Calculated Fermi velocity and density of states near the Fermi level for crystals of three elements

Below are 10 crystals of three elements. Their Fermi velocity and density of states near the Fermi level come from calculations with PBE, run in GPAW. The crystal structures were relaxed beforehand with rev-vdW-DF2, a different method from the one used for these values. Unlike the other columns, the mean atomic mass was not computed. It is simply read off from the formula.

| crystal | structure | mean Fermi velocity (×10⁵ m/s) | mean atomic mass (u) | DOS within 0.2 eV of the Fermi level (states/eV per atom) |
|---|---|---|---|---|
| B2TeC | P3m1 | 6.2 | 40.31 | 0.2 |
| CaRuN2 | R3m | 2.9 | 42.29 | 0.4 |
| BaRuN2 | R3m | 2.6 | 66.60 | 0.6 |
| SiGe2C | P3m1 | 7.3 | 46.34 | 0.4 |
| Fe2SeS | P4mm | 2.7 | 55.68 | 0.6 |
| FeBN2 | P-6m2 | 3.1 | 23.67 | 0.4 |
| GePbAs2 | R3m | 3.3 | 107.42 | 0.2 |
| Co2SeS | P4mm | 2.2 | 57.22 | 1.2 |
| RuPbN2 | R3m | 2.3 | 84.07 | 0.6 |
| BSbN2 | P-6m2 | 5.4 | 40.15 | 0.5 |

Most crystals with a higher Fermi velocity have a lower density of states near the Fermi level. This is a tendency, not a strict rule. SiGe2C and GePbAs2 go against this tendency. SiGe2C has the higher Fermi velocity of the two (7.3 ×10⁵ m/s and 3.3 ×10⁵ m/s), but its density of states near the Fermi level of 0.4 states/eV per atom is higher than that of GePbAs2, which is 0.2 states/eV per atom. The Fermi velocity is highest for SiGe2C (7.3 ×10⁵ m/s) and lowest for Co2SeS (2.2 ×10⁵ m/s). Averaged over the 3 crystals that contain ruthenium, the Fermi velocity is 2.6 ×10⁵ m/s. Averaged over all other crystals, it is 4.3 ×10⁵ m/s.